Table of minimum direct gaps, crystals that contain silicon

We calculated minimum direct gaps for 10 crystals that contain silicon. The runs used SCAN in VASP 6.6.1. Results are in the table. The input structures had already been relaxed using PBEsol. Mean atomic mass is included for reference. It is derived from the formula alone.

| crystal | structure | minimum direct gap (eV) | mean atomic mass (u) |
|---|---|---|---|
| Si14SnPb | P-42m | 0.15 | 45 |
| Si14GeSn | P-42m | 0.52 | 37 |
| Si5Ge | P-3m1 | 1.15 | 36 |
| Hf5SiN8 | F-43m | 1.52 | 74 |
| TiSi3C4 | P3m1 | 1.63 | 23 |
| Si2Ge3SnN8 | Pm | 2.61 | 36 |
| Y3ScSi6N8O6 | Cm | 3.38 | 29 |
| CaSiO3 | R-3c | 4.35 | 23 |
| SiGeO4 | C222_1 | 4.98 | 27 |
| SiC | zinc blende | 5.06 | 20 |

In most cases, a larger minimum direct gap goes with a lower mean atomic mass. Hf5SiN8 and Si14GeSn go against this. Hf5SiN8 has the larger minimum direct gap (1.52 eV against 0.52 eV), yet its mean atomic mass is higher: 74 u against 37 u. The minimum direct gap ranges from 0.15 eV for Si14SnPb to 5.06 eV for SiC. Mean minimum direct gap: 4.24 eV for the 3 crystals that contain oxygen, 1.81 eV for the rest.